Data brief: surface energy, electron affinity, band gap and ionisation energy of films that contain sulfur

The surface energy, electron affinity, band gap and ionisation energy of 7 films that contain sulfur were computed at the PBEsol level with Quantum ESPRESSO. The table below gives the results.

```
crystal            crystal structure    film  surface energy (J/m²)  electron affinity (eV)  band gap (eV)  ionisation energy (eV)
MgCdTeS(11-20)                  P3m1   4.3 Å                  0.273                   3.450            2.6                   6.100
Zn3Cd2SeS4(11-20)                R3m   5.9 Å                  0.453                   3.934            1.9                   5.874
CuBS2(110)                     I-42d   5.3 Å                  0.450                   4.556            1.1                   5.650
AlGaS3(010)                       Cm   7.2 Å                  0.363                   4.159            1.4                   5.549
CdPb4Te4S(11-20)                 R3m   4.4 Å                  0.216                   3.681            1.2                   4.901
BiS2(001)                       C2/m  22.0 Å                  0.214                   3.912            1.0                   4.894
In2CS(11-20)                    P3m1   5.7 Å                  0.922                   4.566            0.2                   4.765
```

Crystals with a higher ionisation energy mostly had a larger band gap as well. An exception appeared between CuBS2(110) and AlGaS3(010). The ionisation energy was 5.650 eV for CuBS2(110) and 5.549 eV for AlGaS3(010), but the band gap was 1.1 eV and 1.4 eV, so the band gap of CuBS2(110) was smaller. Averaged over the 3 crystals that contain cadmium, the band gap was 1.9 eV, against 0.9 eV for the rest. The largest band gap in the table belonged to MgCdTeS(11-20) (2.6 eV), the smallest to In2CS(11-20) (0.2 eV).